### Table of mean nearest-neighbour distance, density and lattice parameter c for crystals of space group P4/m that contain nickel

The table lists the mean nearest-neighbour distance, density and lattice parameter c of 6 crystals of space group P4/m that contain nickel, calculated with PBE in the unnamed code. The mean atomic mass is not a calculated result. It follows directly from the formula.

| crystal | mean nearest-neighbour distance (Å) | mean atomic mass (u) | density (g/cm³) | c (Å) |
|---|---|---|---|---|
| Zn4GaNi5 | 2.4922 | 62.47 | 8.5 | 2.7709 |
| Al5CoNi4 | 2.4901 | 42.86 | 5.9 | 2.8735 |
| GaCd4Ni5 | 2.5774 | 81.28 | 9.2 | 2.9165 |
| Mg4GaNi5 | 2.5540 | 46.04 | 5.5 | 2.9458 |
| Li4GaNi5 | 2.4443 | 39.09 | 5.7 | 2.9581 |
| GaNi5Hg4 | 2.5912 | 116.55 | 12.9 | 2.9817 |

The mean nearest-neighbour distance is largest for GaNi5Hg4, at 2.5912 Å, and smallest for Li4GaNi5, at 2.4443 Å. There is a tendency for the mean nearest-neighbour distance to be larger when the mean atomic mass is higher. Zn4GaNi5 and Mg4GaNi5 go against this tendency. Zn4GaNi5 has the higher mean atomic mass (62.47 u against 46.04 u), yet its mean nearest-neighbour distance is smaller: 2.4922 Å against 2.5540 Å.